## The effective hole mass and minimum direct gap of crystals that contain lanthanum

For 6 crystals that contain lanthanum, the effective hole mass and minimum direct gap were calculated with HSE06, using the unnamed plane-wave code, and are collected in the table below. All crystal structures had first been relaxed with r2SCAN, and the calculations start from these.

| crystal | structure | hole mass (mₑ) | minimum direct gap (eV) |
|---|---|---|---|
| LaNiBi | half-Heusler | 0.17 | 1.437 |
| LaInSe3 | Pnma | 0.42 | 1.608 |
| LaScSe3 | Pnma | 0.37 | 2.256 |
| LaYSe3 | Pnma | 0.43 | 2.854 |
| La2MgSiO6 | R-3 | 1.71 | 5.616 |
| La2MgHfO6 | R-3 | 1.03 | 6.340 |

As a tendency, a larger minimum direct gap goes with a larger effective hole mass. A few crystals may depart from it. An exception can be seen in LaScSe3 and LaInSe3. With a minimum direct gap of 2.256 eV against 1.608 eV, LaScSe3 has the larger minimum direct gap, and still its effective hole mass is smaller: 0.37 mₑ against 0.42 mₑ for LaInSe3. A mean minimum direct gap of 2.239 eV is found for the 3 crystals that contain selenium, against 4.464 eV for the remaining ones.